# Computed densities of states near the Fermi level for crystals that contain molybdenum

This table collects optB88-vdW results for the densities of states near the Fermi level of 9 crystals that contain molybdenum. I performed the calculations with Quantum ESPRESSO. Before these calculations, I relaxed the crystal structures with a different method, r2SCAN. Note on the mass column: these values follow from the formulas and were not computed.

| crystal | structure | DOS within 0.2 eV of the Fermi level (states/eV per atom) | mean atomic mass (u) |
|---|---|---|---|
| W2MoSi6 | Fmmm | 0.076 | 70 |
| MoP2 | Cmc2_1 | 0.173 | 53 |
| MoP2 | C2/m | 0.247 | 53 |
| NbMo3C2N2 | Pm | 0.262 | 54 |
| HfWMo2N4 | P3m1 | 0.368 | 76 |
| TiNb2MoN4 | P3m1 | 0.405 | 48 |
| W3Mo2N5 | P-6m2 | 0.586 | 81 |
| MoSiC | I4mm | 0.633 | 45 |
| Pt2Mo | Immm | 0.639 | 162 |

I find no clear relation between the mean atomic mass and the density of states near the Fermi level in this set. Of all entries, Pt2Mo has the highest density of states near the Fermi level (0.639 states/eV per atom) and W2MoSi6 the lowest (0.076 states/eV per atom).